For 10 crystals that contain silicon, we report the density, elastic constant C11, elastic constant C12 and elastic constant C13 as obtained from calculations with PET-OMAD-S, run in UPET 0.3.1.

| crystal | structure | density (g/cm³) | C11 (GPa) | C12 (GPa) | C13 (GPa) |
|---|---|---|---|---|---|
| TiAgSi2 | P4/nmm | 5.9 | 200.0 | 143.27 | 78 |
| Ti2Ta2NbSi5 | R3m | 7.0 | 205.9 | 89.18 | 129 |
| BaMg2Si2 | I4/mmm | 3.5 | 104.3 | 18.90 | 25 |
| ZnRu2Si | P4/mmm | 9.7 | 328.6 | 179.59 | 153 |
| Si3Ge | P-4m2 | 3.2 | 154.2 | 33.87 | 59 |
| Si9C | I-4m2 | 2.5 | 184.8 | 48.35 | 69 |
| CaSi2 | P6/mmm | 2.7 | 96.7 | 98.94 | 22 |
| Ta3Si5C8 | P-4 | 6.9 | 292.4 | 154.72 | 154 |
| LaZn3Si2 | P6/mmm | 6.2 | 112.7 | 58.92 | 57 |
| Hf3Ti2Si3 | P6_3/mcm | 8.9 | 256.4 | 118.88 | 46 |

In general, the density follows the elastic constant C11: where the elastic constant C11 is higher, the density is usually higher too. One departure from this trend is Si9C: its elastic constant C11 of 184.8 GPa is higher than that of BaMg2Si2 (104.3 GPa), yet its density, 2.5 g/cm³, is lower than the 3.5 g/cm³ of BaMg2Si2. Averaged over the 3 crystals that contain titanium, the density is 7.3 g/cm³. For the remaining crystals the mean is 5.0 g/cm³.